# Crystals that contain oxygen, calculated minimum optical phonon frequency, elastic constant C44 and effective electron mass

This page collects calculated minimum optical phonon frequency, elastic constant C44 and effective electron mass for 10 crystals that contain oxygen. The calculations used r2SCAN in the unnamed plane-wave code.

<table>
<tr><th>crystal</th><th>structure</th><th>min. optical phonon at Γ (cm⁻¹)</th><th>C44 (GPa)</th><th>electron mass (mₑ)</th></tr>
<tr><td>BaCaSn2O6</td><td>P4/mmm</td><td>−114</td><td>83</td><td>0.2</td></tr>
<tr><td>K4TaSbO6</td><td>P3</td><td>61</td><td>3</td><td>1.3</td></tr>
<tr><td>HfGeO4</td><td>I4_1md</td><td>69</td><td>118</td><td>0.4</td></tr>
<tr><td>CrBiO3</td><td>R32</td><td>87</td><td>52</td><td>1.3</td></tr>
<tr><td>ZrCdO3</td><td>R3c</td><td>91</td><td>74</td><td>0.4</td></tr>
<tr><td>NaNbO3</td><td>R3c</td><td>101</td><td>41</td><td>1.0</td></tr>
<tr><td>ScZnAlO4</td><td>R3m</td><td>112</td><td>67</td><td>0.4</td></tr>
<tr><td>Mg2ZnCdO4</td><td>P4/mmm</td><td>115</td><td>96</td><td>0.2</td></tr>
<tr><td>Lu2MgHfO6</td><td>R3</td><td>119</td><td>77</td><td>0.5</td></tr>
<tr><td>InCuO2</td><td>R-3m</td><td>127</td><td>19</td><td>0.5</td></tr>
</table>

Of all entries, HfGeO4 has the highest elastic constant C44, 118 GPa. K4TaSbO6 has the lowest one, 3 GPa. A higher elastic constant C44 mostly goes with a smaller effective electron mass here. HfGeO4 and BaCaSn2O6 go against this tendency. HfGeO4 has the higher elastic constant C44 (118 GPa against 83 GPa), but its effective electron mass is larger (0.4 mₑ against 0.2 mₑ). The tendency also fails for CrBiO3 and InCuO2. CrBiO3 has a higher elastic constant C44 than InCuO2 (52 GPa vs. 19 GPa). Its effective electron mass, however, is larger than that of InCuO2 (1.3 mₑ vs. 0.5 mₑ).

The table follows the usual convention of writing imaginary phonon frequencies as negative values. A structure with such a frequency is not stable in this form.